Computed outward shift of the neighbours, defect formation energy and maximum shift of a host atom for a set of point defects in crystals that contain lanthanum

The 13 point defects in crystals that contain lanthanum considered here were each calculated with PBE, using VASP 6.6.1, and their outward shift of the neighbours, defect formation energy and maximum shift of a host atom are collected in the table.

```
crystal	crystal structure	defect	mean outward shift of neighbours (Å)	defect formation energy (eV)	max. shift of a host atom (Å)
LaY3Al8	P-4m2	Y vacancy (next to 12 Al and 4 Y), cell of 23 atoms	-0.010	2.19	0.25
La2O3	P-3m1	La vacancy, +1% biaxial strain in the (0001) plane, cell of 29 atoms	0.366	3.39	0.96
La2Ir2I	P6_3/mmc	La-on-Ir antisite, cell of 30 atoms	-0.167	2.59	0.63
LaScAl2O6	Imm2	Sc-on-La antisite, cell of 40 atoms	-0.214	0.76	0.37
Ca3LaSi8	P-4m2	Ca vacancy (site 2 of 2), cell of 23 atoms	-0.040	2.90	0.16
LaAlO3	I4/mcm	La vacancy, cell of 39 atoms	0.091	11.92	0.29
La4Sb3	I-43d	La vacancy, cell of 27 atoms	-0.015	1.72	0.33
La2Mg17	P6_3/mmc	La vacancy (18-fold site), cell of 37 atoms	0.024	2.45	0.16
KLaTi2O6	Amm2	O vacancy (site 1 of 4), cell of 29 atoms	0.140	5.06	0.43
LaMgAlAu	F-43m	La-on-Al antisite, cell of 32 atoms	0.148	1.08	0.18
Ba2LaTaCu2O8	P4/mmm	Ba vacancy, cell of 27 atoms	0.048	7.25	0.22
LaPd5	P6/mmm	La vacancy, cell of 35 atoms	-0.023	2.22	0.13
La3CuGeSe7	P6_3	Ge-on-Se antisite (site 2 of 3), cell of 24 atoms	-0.111	3.67	0.11
```

No consistent tendency in the maximum shift of a host atom can be read from the outward shift of the neighbours for this set of crystals. The 5 crystals that contain oxygen have a mean maximum shift of a host atom of 0.45 Å, compared with 0.24 Å for the remaining ones.

All defects are taken as neutral. Their energies are given for atoms exchanged with the pure elements.